### Crystals that contain oxygen compared by effective electron mass and minimum direct gap

Here we compare 12 crystals that contain oxygen by their effective electron mass and minimum direct gap. The values are not measured but calculated, with PBE+D3 in SIESTA 5.4.2. All structures had first been relaxed with PBE, and the calculations were then done on them. The mean atomic mass follows from the formula of each crystal and is not among the calculated results.

<table>
<tr><th>crystal</th><th>electron mass (mₑ)</th><th>minimum direct gap (eV)</th><th>mean atomic mass (u)</th></tr>
<tr><td>Ba6Na2BiSbO12 (R-3)</td><td>0.7</td><td>2.0</td><td>63.3</td></tr>
<tr><td>KLaSn2O6 (P4/mmm)</td><td>0.2</td><td>1.4</td><td>51.1</td></tr>
<tr><td>NaLaSn2O6 (P4/mmm)</td><td>0.2</td><td>1.6</td><td>49.5</td></tr>
<tr><td>LiLaSn2O6 (P4/mmm)</td><td>0.2</td><td>1.7</td><td>47.9</td></tr>
<tr><td>MgZn2CdO4 (R3m)</td><td>0.2</td><td>0.6</td><td>41.4</td></tr>
<tr><td>AlInO3 (R3c)</td><td>0.3</td><td>2.3</td><td>38.0</td></tr>
<tr><td>AlGa2InO6 (R3)</td><td>0.2</td><td>2.5</td><td>37.7</td></tr>
<tr><td>Cd2B2O5 (P-1)</td><td>0.4</td><td>2.5</td><td>36.3</td></tr>
<tr><td>LuAl3O6 (R3)</td><td>0.4</td><td>5.0</td><td>35.2</td></tr>
<tr><td>LaAl3O6 (R3)</td><td>0.4</td><td>4.6</td><td>31.6</td></tr>
<tr><td>Mg4CdO5 (Immm)</td><td>0.3</td><td>2.6</td><td>29.0</td></tr>
<tr><td>AlGaO3 (R3c)</td><td>0.3</td><td>3.7</td><td>28.9</td></tr>
</table>

No crystal in the table exceeds LuAl3O6 in minimum direct gap, which reaches 5.0 eV there, and none falls below MgZn2CdO4, at 0.6 eV. As a rule, though not always, the crystals whose minimum direct gap is larger are those whose mean atomic mass is lower. An exception is Ba6Na2BiSbO12: its minimum direct gap is larger than that of MgZn2CdO4 (2.0 eV against 0.6 eV), yet its mean atomic mass is higher (63.3 u against 41.4 u). Averaged over the 5 crystals that contain aluminium, the minimum direct gap is 3.6 eV. Over the remaining crystals it is 1.8 eV. In the series LiLaSn2O6 1.7 eV, NaLaSn2O6 1.6 eV, KLaSn2O6 1.4 eV, only one element changes, moving down its group, and the minimum direct gap falls at each step.